## Calculated maximum atomic spin moment and gap between filled and empty levels for point defects in crystals that contain hafnium

Below you will find maximum atomic spin moment and gap between filled and empty levels of 15 point defects in crystals that contain hafnium. The numbers come from LAK calculations run in VASP. All structures used here come from an earlier relaxation with r2SCAN.

```
crystal	crystal structure	defect	max. spin moment of an atom (μB)	gap between filled and empty levels (eV)
HfCoBi	half-Heusler	Fe-doped, cell of 24 atoms	1.9	0.00
Hf2SN2	P-3m1	V-doped, cell of 30 atoms	1.1	0.00
ZrHfTiGeO8	I-4	Cu interstitial, cell of 25 atoms	0.8	0.32
HfTiS4	Pc	Cl-doped, cell of 24 atoms	0.8	0.19
Hf2GeSnO6	–	Nb-doped, sheet, cell of 30 atoms	0.8	0.00
ZrHf3O8	P-4m2	8.33% Ta	0.7	0.68
HfO2	P4_2/nmc	Hf vacancy, cell of 23 atoms	0.7	1.19
Hf2Si3C5	R3m	V-doped, cell of 30 atoms	0.6	0.00
ZrHf2TiO8	P-42m	Hf vacancy, cell of 23 atoms	0.6	0.00
Hf3Si3N8	C2	N vacancy (site 4 of 4), cell of 27 atoms	0.4	0.73
Zr2HfTiO8	I-4	Sb-doped, cell of 48 atoms	0.3	0.66
ZrHf2GeO8	I-42m	F interstitial, cell of 25 atoms	0.2	0.02
HfSiC2	P3m1	As-doped, cell of 32 atoms	0.2	0.27
Hf2CN4	P-3m1	Bi-doped, cell of 28 atoms	0.1	0.17
Zr3HfO8	I-42m	16.7% Y	0.1	0.00
```

We could not find any clear link between gap between filled and empty levels and maximum atomic spin moment in these results.